Calculated mean nearest-neighbour distance and surface energy for 12 films with (110) faces. Method: PET-MAD-S 1.6. Code: UPET.

| crystal | crystal structure | film | mean nearest-neighbour distance (Å) | surface energy (J/m²) |
|---|---|---|---|---|
| GaSb(110) | P4/mmm | 8.7 Å | 2.78 | 0.44 |
| CdSe(110) | rock salt | 9.9 Å | 2.75 | 0.64 |
| WMo(110) | CsCl type | 13.5 Å | 2.68 | 3.23 |
| ScTaRu2(110) | Heusler | 11.1 Å | 2.64 | 2.51 |
| LiGaPd2(110) | Heusler | 10.5 Å | 2.56 | 1.15 |
| WSiGe(110) | I4mm | 4.6 Å | 2.54 | 1.90 |
| AlRu(110) | CsCl type | 4.2 Å | 2.53 | 2.50 |
| HfTiSi4(110) | F222 | 8.5 Å | 2.51 | 2.29 |
| Al2Pt(110) | antifluorite | 6.3 Å | 2.49 | 1.48 |
| NiCu3(110) | Pmmm | 8.3 Å | 2.46 | 1.75 |
| ZnNi(110) | P4/mmm | 7.7 Å | 2.45 | 1.83 |
| YN(110) | rock salt | 10.3 Å | 2.28 | 2.33 |

Checked surface energy against mean nearest-neighbour distance. No clear relation in this set. GaSb(110) has the largest mean nearest-neighbour distance in the table, 2.78 Å. YN(110) has the smallest, 2.28 Å.